## The minimum direct gap, mean nearest-neighbour distance and formation energy of crystals that contain gallium

For 8 crystals that contain gallium, the minimum direct gap, mean nearest-neighbour distance and formation energy were calculated with r2SCAN+D4 in the unnamed plane-wave code, and the results are collected in the following table.

```
crystal,structure,minimum direct gap (eV),mean nearest-neighbour distance (Å),formation energy (eV/atom)
AlGa4InSb6,R3,0.284,2.659,-0.200
GaIn3P4,Pmm2,1.240,2.454,-0.388
GaAuS2,I-42d,0.408,2.339,-0.498
GaSe,Pnnm,2.081,2.445,-0.581
GaInSeS,P-6m2,1.164,2.495,-0.689
AlGa4InN6,R3,2.203,1.932,-0.761
GaCuO2,R-3m,2.246,1.879,-1.543
Ga2O3,Cmcm,2.424,1.945,-1.871
```

The minimum direct gap tends to be smaller where the mean nearest-neighbour distance is larger. An exception is provided by GaIn3P4 and GaAuS2. The mean nearest-neighbour distance is larger for GaIn3P4, at 2.454 Å compared with 2.339 Å, yet the minimum direct gap of GaIn3P4 is larger, at 1.240 eV compared with 0.408 eV. Among the crystals listed, AlGa4InSb6 has the largest mean nearest-neighbour distance, at 2.659 Å, whereas the smallest mean nearest-neighbour distance, 1.879 Å, belongs to GaCuO2.